**Data on volume per atom and density for crystals of space group P6_3/mmc**

The table lists the volume per atom and density of 7 crystals of space group P6_3/mmc, calculated with PET-OMat-S+D3(BJ) in UPET. Mean atomic masses follow from the composition and are not outputs of the calculations.

```json
[
  {"crystal": "AlN", "volume per atom (Å³)": 9.7, "density (g/cm³)": 3.51, "mean atomic mass (u)": 20.5},
  {"crystal": "GeC", "volume per atom (Å³)": 18.3, "density (g/cm³)": 3.84, "mean atomic mass (u)": 42.3},
  {"crystal": "KZnP", "volume per atom (Å³)": 23.8, "density (g/cm³)": 3.16, "mean atomic mass (u)": 45.2},
  {"crystal": "Ge", "volume per atom (Å³)": 23.2, "density (g/cm³)": 5.21, "mean atomic mass (u)": 72.6},
  {"crystal": "CsHgBr3", "volume per atom (Å³)": 35.5, "density (g/cm³)": 5.36, "mean atomic mass (u)": 114.6},
  {"crystal": "KHgSb", "volume per atom (Å³)": 33.7, "density (g/cm³)": 5.94, "mean atomic mass (u)": 120.5},
  {"crystal": "CsHgSb", "volume per atom (Å³)": 40.2, "density (g/cm³)": 6.26, "mean atomic mass (u)": 151.8}
]
```

At the extremes of volume per atom lie CsHgSb, with 40.2 Å³, and AlN, with 9.7 Å³. A higher mean atomic mass mostly goes with a larger volume per atom. Compared with KZnP, Ge has a higher mean atomic mass, 72.6 u against 45.2 u, and nevertheless a smaller volume per atom, 23.2 Å³ against 23.8 Å³. The mean volume per atom is 36.5 Å³ among the 3 crystals that contain mercury and 18.8 Å³ among the others.